The following effective electron mass and minimum direct gap of 17 crystals that contain tin come from calculations I ran in VASP 6.6.1 with mBJ. Structural relaxation was done separately, with PBE, before these runs. The mean atomic mass column comes from the formula alone, not from the calculations.

```
crystal,electron mass (mₑ),mean atomic mass (u),minimum direct gap (eV)
CdSnO3 (Cm),0.270,55.8,2.1
SnO2 (rutile),0.272,50.2,2.5
SrSn2PbO6 (Pmm2),0.276,62.8,3.0
Mg2GeSnN4 (Pc),0.291,37.0,3.0
SnSiO4 (I4_1md),0.339,35.1,3.8
HfSi2SnO8 (Pmmm),0.390,40.1,3.3
ZrSnPb2O6 (Cm),0.473,72.0,3.2
SiGe3Sn4N8 (P1),0.516,52.1,2.1
ZnSn2PbO6 (Cm),0.520,60.6,3.3
CdSnSeS (Pmm2),0.539,85.5,1.7
Si4GeSnO12 (C2),0.611,27.5,5.8
MgZn2SnO4 (P-42m),0.620,42.2,1.7
SnSiO4 (P6_3),0.781,35.1,5.2
SiSn2CO8 (C2),0.807,33.8,4.4
MgGeSn2O6 (R3),0.866,43.0,2.8
SnSiO4 (C2),0.896,35.1,4.6
TaSn2BiO6 (Pmm2),1.033,72.3,2.8
```

I find a mean minimum direct gap of 4.2 eV for the 7 crystals that contain silicon and of 2.6 eV for the remainder. As a rule, a higher mean atomic mass goes with a smaller minimum direct gap here, with some exceptions. ZrSnPb2O6 and MgZn2SnO4 go against this: ZrSnPb2O6 has the higher mean atomic mass of the two (72.0 u against 42.2 u), yet its minimum direct gap is larger (3.2 eV against 1.7 eV).